Computed work function and density of states near the Fermi level for a set of films that contain zirconium

The table below lists the work function and density of states near the Fermi level of 8 films that contain zirconium. All values were calculated with WC using GPAW 26.7.0. The crystal structures were relaxed beforehand with PBE, a different method from the one used for these values.

```
crystal	crystal structure	film	work function (eV)	DOS within 0.2 eV of the Fermi level (states/eV per atom)
ZrSi(010)	Cmcm	19.9 Å	3.27	0.582
ZrTa2C3(10-10)	P-3m1	8.4 Å	4.51	0.330
Zr2TiTaSi4(100)	–	8 Å, Ta at the surface	3.92	0.628
Zr2AlSi(010)	–	8 Å, Al at the surface	4.01	0.839
ZrHfN2(110)	P4/mmm	11.4 Å	2.38	0.322
ZrInCuBi(100)	P4/nmm	6.3 Å	4.08	0.618
Zr2CuOs(110)	P4/mmm	9.2 Å	4.01	0.779
ZrTe(001)	Pnma	10.6 Å	3.84	0.879
```

Among the crystals in the table, ZrTe(001) has the highest density of states near the Fermi level (0.879 states/eV per atom), and ZrHfN2(110) has the lowest density of states near the Fermi level (0.322 states/eV per atom). For these crystals the density of states near the Fermi level does not follow the work function in any clear way.